# Computed values of volume per atom, net spin moment per atom and density of states near the Fermi level for crystals of space group P4/mmm

For 20 crystals of space group P4/mmm, the volume per atom, net spin moment per atom and density of states near the Fermi level were calculated with LDA, using the unnamed plane-wave code, and the results are collected in the following table. LDA usually gives volumes slightly smaller than measured, and so densities slightly too high.

| crystal | volume per atom (Å³) | net moment per atom (μB) | DOS within 0.2 eV of the Fermi level (states/eV per atom) |
|---|---|---|---|
| TiAl2BiO6 | 9.63 | 0.100 | 0.34 |
| Mn2CrGaN | 10.21 | 0.406 | 0.95 |
| Mn6ZnGeC2 | 10.30 | 0.724 | 0.81 |
| FeNi | 10.32 | 1.481 | 0.74 |
| MnFe3 | 10.36 | 1.705 | 1.14 |
| MnFe5Co4 | 10.48 | 1.970 | 1.12 |
| Fe5Co4Ni | 10.57 | 2.049 | 1.05 |
| Mn4FeCo3 | 10.58 | 1.822 | 1.11 |
| Mn4Co3Ni | 10.85 | 2.001 | 1.05 |
| Fe5Co4Pd | 11.03 | 2.035 | 0.84 |
| Fe5Co4Pt | 11.06 | 2.014 | 0.86 |
| Mn4Co3Pt | 11.51 | 2.039 | 1.01 |
| Al2CoCu | 11.66 | 0.000 | 0.47 |
| FeNiPt2 | 12.83 | 1.118 | 0.98 |
| Sr2RuPbO6 | 13.25 | 0.212 | 0.42 |
| CoCuAg2 | 13.34 | 0.400 | 0.90 |
| MnZnS2 | 14.87 | 0.999 | 0.42 |
| In2CoCu | 14.88 | 0.131 | 0.48 |
| Sc2GaCo | 15.78 | 0.000 | 0.66 |
| Sc2AlCo | 16.17 | 0.000 | 0.68 |

If the crystals are compared pairwise, the one with the larger net spin moment per atom mostly also has the higher density of states near the Fermi level. An exception to this is found in Fe5Co4Pd and MnFe3. The net spin moment per atom of Fe5Co4Pd is larger (2.035 μB against 1.705 μB), yet its density of states near the Fermi level is lower, at 0.84 states/eV per atom compared with 1.14 states/eV per atom. Likewise, the tendency is not followed by MnZnS2 and Sc2AlCo. For MnZnS2, a net spin moment per atom of 0.999 μB is found, against 0.000 μB for Sc2AlCo, while the density of states near the Fermi level of MnZnS2 (0.42 states/eV per atom) is lower than that of Sc2AlCo (0.68 states/eV per atom).